Mean nearest-neighbour distance and maximum zone-centre phonon frequency without LO shift of crystals that contain carbon

The following table gives calculated mean nearest-neighbour distance and maximum zone-centre phonon frequency without LO shift for 20 crystals that contain carbon. The calculations used PET-OMat-S and were carried out in UPET.

| crystal | structure | mean nearest-neighbour distance (Å) | max. phonon at Γ, no LO shift (cm⁻¹) |
|---|---|---|---|
| La3Sc3Tl2C2 | P-4m2 | 2.5983 | 495 |
| ZrHfInC | P-6m2 | 2.5053 | 578 |
| Ti2SiC | R-3m | 2.2682 | 630 |
| HfNb2CN2 | P-3m1 | 2.2103 | 633 |
| ZrCrCN | R3m | 2.1671 | 634 |
| Ti4ZnGaC2 | P-6m2 | 2.2986 | 640 |
| Zr2Nb2WC5 | R-3m | 2.2566 | 640 |
| Ti3InC | Pm-3m | 2.2991 | 643 |
| TiTa7C8 | Pmmm | 2.2227 | 646 |
| HfTi4C2N3 | Imm2 | 2.1452 | 663 |
| TiRuWC | P6_3mc | 2.2662 | 668 |
| Si5Ge2C3 | I-4m2 | 2.0642 | 691 |
| V3CN2 | C2/m | 2.0365 | 693 |
| Si4GeC | P3m1 | 2.1433 | 723 |
| SiPbC2 | P3m1 | 2.0012 | 767 |
| NbSi7C8 | P3m1 | 1.9121 | 887 |
| Si4SnC5 | R3m | 1.9102 | 909 |
| SiC2 | P3m1 | 1.7245 | 1094 |
| YNi2P2C | I4/mmm | 2.0359 | 1110 |
| SnC4 | R3m | 1.7952 | 1212 |

The largest mean nearest-neighbour distance in the table belongs to La3Sc3Tl2C2, and the smallest mean nearest-neighbour distance belongs to SiC2. Sorting by maximum zone-centre phonon frequency without LO shift and by mean nearest-neighbour distance gives broadly opposite orders, since crystals with a higher maximum zone-centre phonon frequency without LO shift tend to have a smaller mean nearest-neighbour distance. Ti3InC and HfNb2CN2 go against this tendency. The maximum zone-centre phonon frequency without LO shift of Ti3InC (643 cm⁻¹) is higher than that of HfNb2CN2 (633 cm⁻¹), yet its mean nearest-neighbour distance (2.2991 Å) is larger than the mean nearest-neighbour distance of HfNb2CN2 (2.2103 Å). TiRuWC and ZrCrCN form a further exception. TiRuWC has 668 cm⁻¹ for its maximum zone-centre phonon frequency without LO shift and ZrCrCN has 634 cm⁻¹, so the maximum zone-centre phonon frequency without LO shift of TiRuWC is higher. Even so, TiRuWC has a mean nearest-neighbour distance of 2.2662 Å, which is larger than the 2.1671 Å of ZrCrCN.